The volume per atom and density of elemental crystals

The table below lists the volume per atom and density of 20 elemental crystals, calculated with PBE+SOC in the unnamed plane-wave code.

| crystal | structure | volume per atom (Å³) | density (g/cm³) |
|---|---|---|---|
| Cs | fcc | 116.55 | 1.9 |
| Rb | fcc | 92.04 | 1.5 |
| Rb | hcp | 91.23 | 1.6 |
| K | bcc | 74.08 | 0.9 |
| La | hcp | 37.48 | 6.2 |
| Y | hcp | 32.89 | 4.5 |
| Pb | hcp | 32.26 | 10.7 |
| In | bcc | 27.70 | 6.9 |
| Sb | bcc | 27.26 | 7.4 |
| Zr | bcc | 22.84 | 6.6 |
| Hf | fcc | 22.50 | 13.2 |
| Hf | hcp | 22.48 | 13.2 |
| Hf | bcc | 22.22 | 13.3 |
| V | diamond | 20.42 | 4.1 |
| Ti | fcc | 17.39 | 4.6 |
| Pt | bcc | 15.85 | 20.4 |
| Ir | bcc | 15.11 | 21.1 |
| Ir | hcp | 14.63 | 21.8 |
| Ru | hcp | 13.77 | 12.2 |
| Cu | hcp | 11.98 | 8.8 |

Of the crystals in the table, Ir (hcp) has the highest density, 21.8 g/cm³, and K the lowest, 0.9 g/cm³. The table suggests that the density generally runs against the volume per atom: crystals whose volume per atom is larger mostly have a density that is lower. Pb is one case that doesn't fit. Its volume per atom of 32.26 Å³ is larger than the 20.42 Å³ of V. Its density of 10.7 g/cm³ is higher than the 4.1 g/cm³ of V. The higher density of Pb compared with V comes entirely from its heavier atoms, with a mean atomic mass of 207 u against 51 u. This more than makes up for the larger volume per atom of Pb, as density is mean atomic mass over volume per atom.